Crystals that contain scandium and their calculated mean nearest-neighbour distance, maximum zone-centre phonon frequency without LO shift and elastic constant C12

For 10 crystals that contain scandium, the mean nearest-neighbour distance, maximum zone-centre phonon frequency without LO shift and elastic constant C12 were calculated with CHGNet 0.3.0, using the chgnet package, and are collected in the table that follows.

```
crystal	structure	mean nearest-neighbour distance (Å)	max. phonon at Γ, no LO shift (cm⁻¹)	C12 (GPa)
ScAsO4	I-4	1.753	912.36	1.4
CsScMo2O8	P-3m1	1.949	931.98	18.1
ScFe3O6	R3	2.005	568.26	119.1
Sc2NiSnO6	P-6m2	2.018	658.12	209.6
Sc2FeRuO6	R3	2.043	482.03	115.0
LaScAlBiO6	R3	2.044	655.75	114.4
La2ScFeO6	P4/mmm	2.158	801.66	144.5
ScN	rock salt	2.261	210.98	136.7
ScAg	CsCl type	2.982	102.66	62.5
MgSc	CsCl type	3.099	137.47	29.4
```

The elastic constant C12 is highest for Sc2NiSnO6, which reaches 209.6 GPa, and lowest for ScAsO4, which has 1.4 GPa. In this table, the elastic constant C12 and the mean nearest-neighbour distance show no clear relation to each other. Whether each of these crystals can be made is not settled by calculations of this kind. Some of them exist only on paper.